The table lists mean nearest-neighbour distance and maximum zone-centre phonon frequency without LO shift for 13 crystals that contain chlorine, calculated with PET-OMAD-S in UPET 0.3.1.

| crystal | mean nearest-neighbour distance (Å) | max. phonon at Γ, no LO shift (cm⁻¹) |
|---|---|---|
| Li3ICl2 (I4/mmm) | 2.4950 | 354.06 |
| Rb3Sb2Cl9 (P321) | 2.7578 | 294.14 |
| CsNaYTlCl6 (F-43m) | 2.8308 | 291.33 |
| Cs2SrSnCl6 (P4/mmm) | 2.9965 | 255.32 |
| SrTaP2Cl (Ima2) | 2.4985 | 537.26 |
| Ag4BN2Cl (P4/mmm) | 1.9895 | 1522.21 |
| BaCl2 (fluorite) | 3.1378 | 158.42 |
| LiAlPCl (R3m) | 2.2971 | 505.08 |
| CsKAgAuCl6 (F-43m) | 2.7174 | 276.47 |
| LaCl3 (P6_3/m) | 2.9594 | 210.89 |
| Ca6P3Br2Cl (P31m) | 2.8019 | 289.08 |
| BeCl2 (P3_121) | 2.0249 | 599.21 |
| LiCuCl2 (Pmn2_1) | 2.2979 | 366.87 |

The mean nearest-neighbour distance ranges from 1.9895 Å for Ag4BN2Cl to 3.1378 Å for BaCl2. In most cases a higher maximum zone-centre phonon frequency without LO shift comes with a smaller mean nearest-neighbour distance. Not every pair follows this. For CsNaYTlCl6 the maximum zone-centre phonon frequency without LO shift is 291.33 cm⁻¹, for CsKAgAuCl6 it is 276.47 cm⁻¹, yet the mean nearest-neighbour distance of CsNaYTlCl6, at 2.8308 Å, is larger than the 2.7174 Å of CsKAgAuCl6.